Calculations with LDA in CP2K gave the density and minimum direct gap of 9 crystals that contain aluminium, which are collected in the table. Mean atomic masses follow from the formulas alone and are not part of the computed results.

| crystal | structure | mean atomic mass (u) | density (g/cm³) | minimum direct gap (eV) |
|---|---|---|---|---|
| Sc3AlN4 | I4/mmm | 27.2 | 4.4 | 0.169 |
| AlGa2In2As5 | Imm2 | 77.1 | 5.3 | 0.196 |
| AlIn2N3 | P3m1 | 49.8 | 6.1 | 0.441 |
| AlGaIn2AsP3 | Amm2 | 61.8 | 4.5 | 0.678 |
| AlBBiAs | R3m | 80.4 | 6.3 | 0.715 |
| Al7Sb3As4 | R3m | 61.0 | 4.1 | 0.738 |
| GaAlN2 | Pmma | 31.2 | 3.5 | 2.184 |
| AlBN2 | P-62m | 16.5 | 2.6 | 2.522 |
| Al2O3 | Cmc2_1 | 20.4 | 2.7 | 4.316 |

As a tendency, the crystals whose density is higher show a smaller minimum direct gap. Compared with Sc3AlN4, AlBBiAs has a higher density, 6.3 g/cm³ against 4.4 g/cm³. Its minimum direct gap, however, is larger: 0.715 eV against 0.169 eV. A mean minimum direct gap of 0.582 eV is found for the 4 crystals that contain arsenic, and one of 1.926 eV for the others.

It should be recorded that calculations of this type do not settle whether the crystals can be made, and some have not been made.